# Log entry, crystals of space group R3m that contain chlorine: lattice parameter a, elastic constant C33 and minimum optical phonon frequency

Below are calculated lattice parameter a, elastic constant C33 and minimum optical phonon frequency for 8 crystals of space group R3m that contain chlorine. The method throughout is PET-OMat-S+D3(BJ), and the code is UPET 0.3.1.

| crystal | a (Å) | C33 (GPa) | min. optical phonon at Γ (cm⁻¹) |
|---|---|---|---|
| Mg2AsCl | 4.36 | 25.0 | 62.14 |
| NaAgCl2 | 4.32 | 25.6 | 10.69 |
| LiAgCl2 | 3.94 | 53.0 | 29.93 |
| NiICl | 3.69 | 83.5 | 111.07 |
| Zr2BrN2Cl | 3.62 | 40.8 | 94.77 |
| Hf2BrN2Cl | 3.58 | 31.8 | 87.00 |
| LiYNCl | 3.51 | 83.6 | 120.08 |
| Ti2BrN2Cl | 3.39 | 49.6 | 91.55 |

- If you sort by elastic constant C33, you will see the minimum optical phonon frequency climb along with it for most of the crystals, though not for every one.
- For LiAgCl2 and Zr2BrN2Cl the rule breaks down. The elastic constant C33 is 53.0 GPa for LiAgCl2 and 40.8 GPa for Zr2BrN2Cl, while the minimum optical phonon frequency is 29.93 cm⁻¹ for LiAgCl2 and 94.77 cm⁻¹ for Zr2BrN2Cl, so the minimum optical phonon frequency of LiAgCl2 is lower.
- The highest minimum optical phonon frequency belongs to LiYNCl, with 120.08 cm⁻¹, and the lowest minimum optical phonon frequency to NaAgCl2, with 10.69 cm⁻¹.
- The mean minimum optical phonon frequency is 98.35 cm⁻¹ among the 4 crystals that contain nitrogen and 53.46 cm⁻¹ among the rest.
- For Ti2BrN2Cl 91.55 cm⁻¹, Zr2BrN2Cl 94.77 cm⁻¹, Hf2BrN2Cl 87.00 cm⁻¹, where one element steps down its group, the minimum optical phonon frequency follows no single direction.